### The Fermi velocity and density of states near the Fermi level of crystals of the Cu3Au type

For 16 crystals of the Cu3Au type, the table shows the Fermi velocity and density of states near the Fermi level. These were obtained from PBEsol calculations in FLEUR. The geometry of each crystal was relaxed beforehand, using PBE. The mean atomic mass depends only on the formula, not on the calculations.

```
crystal	mean Fermi velocity (×10⁵ m/s)	DOS within 0.2 eV of the Fermi level (states/eV per atom)	mean atomic mass (u)
La3Tl	2.781	1.49	155
La3In	2.859	1.46	133
Mn3Ni	2.599	1.40	56
La3Al	3.166	1.36	111
La3Ga	3.123	1.35	122
La3Sn	3.303	1.34	134
Fe3Ni	2.560	1.26	57
NbRu3	4.764	1.15	99
TaCo3	2.471	1.03	89
MnPt3	3.898	0.82	160
NiW3	5.121	0.80	153
HfIr3	4.845	0.72	189
ZrIr3	5.003	0.71	167
MnZn3	4.850	0.58	63
Al3Ni	6.976	0.49	35
TaIr3	5.871	0.38	189
```

The Fermi velocity ranges from 2.471 ×10⁵ m/s for TaCo3 to 6.976 ×10⁵ m/s for Al3Ni. Crystals with a higher Fermi velocity mostly have a lower density of states near the Fermi level. There are exceptions. La3Al does not fit the pattern when set beside TaCo3. Its Fermi velocity is higher (3.166 ×10⁵ m/s against 2.471 ×10⁵ m/s). Its density of states near the Fermi level is higher (1.36 states/eV per atom against 1.03 states/eV per atom). The tendency also fails for La3In and Fe3Ni. Of the two, La3In has the higher Fermi velocity, 2.859 ×10⁵ m/s against 2.560 ×10⁵ m/s. Even so, its density of states near the Fermi level of 1.46 states/eV per atom is higher than the value of 1.26 states/eV per atom for Fe3Ni. Consider La3Al 3.166 ×10⁵ m/s, La3Ga 3.123 ×10⁵ m/s, La3In 2.859 ×10⁵ m/s, La3Tl 2.781 ×10⁵ m/s. Only one element changes, going down its group. The Fermi velocity drops each time. The Fermi velocity averages 5.240 ×10⁵ m/s over the 3 crystals that contain iridium. Over the rest it averages 3.729 ×10⁵ m/s. For NbRu3 and MnZn3, the Fermi velocity is nearly the same, 4.764 ×10⁵ m/s against 4.850 ×10⁵ m/s. The density of states near the Fermi level differs clearly, 1.15 states/eV per atom against 0.58 states/eV per atom.